**Table of defect formation energy and density of states near the Fermi level, point defects in crystals that contain hafnium**

Below, 15 point defects in crystals that contain hafnium with their defect formation energy and density of states near the Fermi level, each value calculated at the r2SCAN level in VASP.

\begin{tabular}{lrrrr}
\hline
crystal & crystal structure & defect & defect formation energy (eV) & DOS within 0.4 eV of the Fermi level (states/eV per atom) \\
\hline
Hf2Ti3CN4 & R3m & Ti-on-Hf antisite (next to 3 C and 3 N), cell of 40 atoms & 0.11 & 0.354 \\
HfAl2 & P6\_3/mmc & B interstitial, cell of 37 atoms & 2.37 & 0.328 \\
YZrHf2 & Pmm2 & Hf vacancy (next to 6 Hf, 2 Y and 4 Zr), cell of 31 atoms & 2.88 & 1.018 \\
Hf2Ti2CN3 & P4/mmm & N vacancy (next to 4 Hf and 2 Ti), cell of 31 atoms & 3.99 & 0.365 \\
Zr3HfCN3 & Pmmm & N-on-C antisite, cell of 32 atoms & -1.54 & 0.293 \\
Hf2Ni2Si3 & Cmcm & Ni interstitial, cell of 29 atoms & 1.60 & 0.370 \\
Hf2InN & P6\_3/mmc & Hf-on-In antisite, cell of 32 atoms & 0.67 & 0.401 \\
Hf3Al2WC2 & P3m1 & W interstitial, cell of 33 atoms & 2.00 & 0.392 \\
HfTiMo2Si4 & C2/m & Mo-on-Ti antisite, cell of 32 atoms & 0.96 & 0.380 \\
ZrHf2Ti2N5 & C2/m & N vacancy (next to 2 Hf, 2 Ti and 2 Zr), cell of 29 atoms & 3.56 & 0.398 \\
ZrHf2TiC2N2 & P4/mmm & Ti vacancy, cell of 31 atoms & 4.15 & 0.187 \\
HfNbC2 & R-3m & Nb vacancy, cell of 27 atoms & 6.36 & 0.225 \\
HfH2 & I4/mmm & H vacancy, cell of 47 atoms & 0.62 & 0.192 \\
HfTi2N3 & P-3m1 & Hf-on-Ti antisite, cell of 24 atoms & 0.03 & 0.349 \\
Th3HfPd12 & P-3m1 & Th vacancy (site 1 of 2), cell of 31 atoms & 4.64 & 0.269 \\
\hline
\end{tabular}

The highest defect formation energy in the table belongs to the Nb vacancy in HfNbC2 (6.36 eV), the lowest to the N-on-C antisite in Zr3HfCN3 (-1.54 eV). Sorted by defect formation energy, the density of states near the Fermi level values are scattered without a clear pattern.

All defects are neutral. Energies refer to atoms exchanged with the pure elements.